**Crystals of two elements: calculated minimum optical phonon frequency, maximum zone-centre phonon frequency without LO shift, volume per atom and maximum atomic spin moment**

Table 1 gives calculated values of minimum optical phonon frequency, maximum zone-centre phonon frequency without LO shift, volume per atom and maximum atomic spin moment for 13 crystals of two elements. The calculations used PBEsol and were run in the unnamed plane-wave code.

| crystal | min. optical phonon at Γ (cm⁻¹) | max. phonon at Γ, no LO shift (cm⁻¹) | volume per atom (Å³) | max. spin moment of an atom (μB) |
|---|---|---|---|---|
| CrTe (NiAs type) | 127 | 228.56 | 20.873 | 3.2 |
| Fe4N (Pm-3m) | 142 | 597.12 | 10.043 | 3.0 |
| MnCo3 (P4/mmm) | 212 | 269.44 | 10.994 | 2.8 |
| CrSb (NiAs type) | 142 | 279.53 | 19.313 | 2.6 |
| Fe2Si (P-3m1) | 225 | 372.81 | 10.395 | 2.6 |
| CoAg (WC type) | 99 | 229.95 | 13.781 | 1.8 |
| Co3Rh (Cu3Au type) | 143 | 230.79 | 11.352 | 1.7 |
| LuFe2 (cubic Laves) | 144 | 298.21 | 14.314 | 1.6 |
| CoCu3 (R-3m) | 89 | 277.70 | 11.078 | 1.6 |
| Al3Mo (Cu3Au type) | 206 | 352.15 | 14.904 | 0.6 |
| AgRu3 (Cu3Au type) | 95 | 224.49 | 14.119 | 0.5 |
| CoO (P4_2/mmc) | 200 | 620.57 | 9.184 | 0.4 |
| CrNi3 (P-6m2) | 103 | 325.57 | 10.543 | 0.3 |

No systematic trend links the maximum zone-centre phonon frequency without LO shift to the maximum atomic spin moment in this set. Across the table, the maximum atomic spin moment is largest for CrTe and smallest for CrNi3. The two values are 3.2 μB and 0.3 μB.